# Change in volume per atom and distance to the site's neighbours of point defects in crystals that contain tin

The values in the following table, the change in volume per atom and distance to the site's neighbours of 13 point defects in crystals that contain tin, were obtained from PET-OMat-S+D3(BJ) calculations in UPET 0.3.1.

```
crystal,crystal structure,defect,change in volume (%),mean distance to neighbours (Å)
ZrSn3Se4S4,P3m1,"Sb-doped, cell of 36 atoms",1.8,2.89
Sn3Se2S4,P-3m1,"Br-doped, cell of 36 atoms",-0.2,2.89
SnSeS,P6_3mc,25% Cl,0.5,2.83
ZrSnSe4,P-3m1,11.1% In,0.3,2.78
Sn2Se3S,P2_1/m,25% In,-4.8,2.73
SnSe2,P6_3mc,"In-doped, −3% biaxial strain in the (0001) plane, cell of 24 atoms",-0.7,2.72
Cu2ZnSnS4,I-42m,"Bi-doped, cell of 32 atoms",1.4,2.64
ZnSn2O3,P2_1/m,"Au-doped, cell of 24 atoms",-0.6,2.52
SnS2,CdI2 type,"25% Ga, +1.6% biaxial strain in the (0001) plane",-7.2,2.51
ZrHf2SnS8,P2/m,"Ta-doped, cell of 24 atoms",-2.3,2.48
HfSnS4,P-3m1,"N-doped, cell of 24 atoms",-2.4,2.07
ZnSnO3,R3c,"Sb-doped, cell of 40 atoms",0.0,2.03
Mg2SiSnN4,I-4,"Sb-doped, cell of 32 atoms",3.1,2.00
```

Of the crystals in the table, Sb-doped Mg2SiSnN4 has the largest change in volume per atom, at 3.1 %, while SnS2 with 25% Ga has the smallest, at −7.2 %. Sorting the crystals by change in volume per atom leaves their distance to the site's neighbours without any recognisable pattern.